### Calculated band gaps of crystals of space group I-4

The following values of band gaps for 12 crystals of space group I-4 are calculated, not measured. The calculations used HSE06 as implemented in VASP 6.6.1. These calculations start from structures that had already been relaxed with r2SCAN. Mean atomic masses are taken from the chemical formula rather than from the calculations.

<table>
<tr><th>crystal</th><th>band gap (eV)</th><th>mean atomic mass (u)</th></tr>
<tr><td>Be2GeSnSb4</td><td>0.56</td><td>87.1</td></tr>
<tr><td>AlAg2BS4</td><td>3.25</td><td>47.7</td></tr>
<tr><td>CuAgHgGeSe4</td><td>0.42</td><td>95.1</td></tr>
<tr><td>ZnCuAgSiS4</td><td>2.41</td><td>49.1</td></tr>
<tr><td>ZnBeSn2As4</td><td>1.15</td><td>76.4</td></tr>
<tr><td>YV2InO8</td><td>3.58</td><td>36.1</td></tr>
<tr><td>KLaZrTiO6</td><td>4.13</td><td>41.3</td></tr>
<tr><td>TiAlAgTe4</td><td>1.40</td><td>99.0</td></tr>
<tr><td>YV2GaO8</td><td>3.38</td><td>32.4</td></tr>
<tr><td>YV2AlO8</td><td>3.57</td><td>28.8</td></tr>
<tr><td>AlIn2BN4</td><td>2.56</td><td>40.4</td></tr>
<tr><td>Zn2GeSnAs4</td><td>0.89</td><td>77.7</td></tr>
</table>

There is a broad tendency for the band gap to fall as the mean atomic mass rises, with some exceptions. Compare KLaZrTiO6 and YV2GaO8: the mean atomic mass is higher for KLaZrTiO6 (41.3 u as opposed to 32.4 u), yet the band gap of KLaZrTiO6 is larger, at 4.13 eV against 3.38 eV.

In terms of band gap, KLaZrTiO6 comes top with 4.13 eV and CuAgHgGeSe4 bottom with 0.42 eV. Going down the group for one element, as in YV2AlO8 3.57 eV, YV2GaO8 3.38 eV, YV2InO8 3.58 eV, the band gap changes direction along the way.